**Band gap and maximum atomic spin moment of crystals that contain gallium**

This entry lists 8 crystals that contain gallium together with their band gap and maximum atomic spin moment, which I obtained from revPBE calculations in GPAW 26.7.0. The crystal structures were relaxed beforehand with PBEsol, not with the method used here.

| crystal | band gap (eV) | max. spin moment of an atom (μB) |
|---|---|---|
| GaFe2 (P6/mmm) | 0.000 | 1.954 |
| GaCo3Cu4 (P3m1) | 0.000 | 1.614 |
| VGaGeC (R3m) | 0.000 | 0.406 |
| GaFeBi2O6 (R3) | 0.824 | 3.923 |
| GaFeAs2O6 (R3) | 0.627 | 3.948 |
| GaFe3O6 (R3) | 0.503 | 3.678 |
| GaFeP2O6 (R3m) | 0.507 | 3.938 |
| GaFeSb2O6 (R3) | 0.816 | 3.915 |

The largest maximum atomic spin moment here belongs to GaFeAs2O6, at 3.948 μB. At the other end is VGaGeC, with 0.406 μB. As a rule, a larger band gap goes with a larger maximum atomic spin moment in this table.

An exception I find is GaFeBi2O6, whose band gap (0.824 eV) is larger than that of GaFeAs2O6 (0.627 eV) while its maximum atomic spin moment (3.923 μB) is smaller than that of GaFeAs2O6 (3.948 μB). The 5 crystals that contain oxygen have a mean maximum atomic spin moment of 3.880 μB, the others one of 1.325 μB.